Here we look at 14 crystals of space group F222 that contain silicon. Their Young's modulus, lattice parameter a and lattice parameter b, given in the table, come from calculations with PET-MAD-S 1.6 carried out in UPET.

```
crystal     Young's modulus (GPa)  a (Å)  b (Å)
TiNbSi4                       294  4.782  8.294
TiWSi4                        323  4.634  8.107
TiMoSi2Ge2                    291  4.768  8.345
ZrWSi4                        286  4.809  8.325
ZrTiSi2Ge2                    191  5.077  8.701
HfTiSi4                       230  4.926  8.414
TiTaSi2Ge2                    255  4.866  8.424
TiNbSi2Ge2                    255  4.911  8.505
HfTiSi2Ge2                    204  5.049  8.609
NbWSi4                        327  4.638  8.163
HfWSi4                        275  4.785  8.270
TiWSi2Ge2                     279  4.774  8.665
TiVSi4                        305  4.639  8.045
TiVSi2Ge2                     260  4.779  8.270
```

- As a rule, though not without exceptions, a higher Young's modulus goes together with a smaller lattice parameter a in this table.
- A case that runs against it is ZrWSi4, whose Young's modulus of 286 GPa exceeds the 260 GPa of TiVSi2Ge2, while its lattice parameter a of 4.809 Å is larger than the value for TiVSi2Ge2, 4.779 Å.
- We find another departure from the pattern in TiNbSi4 and TiWSi2Ge2. With 294 GPa, the Young's modulus of TiNbSi4 is higher than the 279 GPa of TiWSi2Ge2, and yet the lattice parameter a of TiNbSi4, 4.782 Å, is larger than that of TiWSi2Ge2, 4.774 Å.
- No steady trend in the lattice parameter a appears in the series TiVSi2Ge2 4.779 Å, TiNbSi2Ge2 4.911 Å, TiTaSi2Ge2 4.866 Å, even though only one element descends its group of the periodic table.
- For the 7 crystals that contain germanium, the lattice parameter a averages 4.889 Å, whereas the remaining crystals have a mean of 4.745 Å.
- The lattice parameter a is largest for ZrTiSi2Ge2, at 5.077 Å, and smallest for TiWSi4, at 4.634 Å.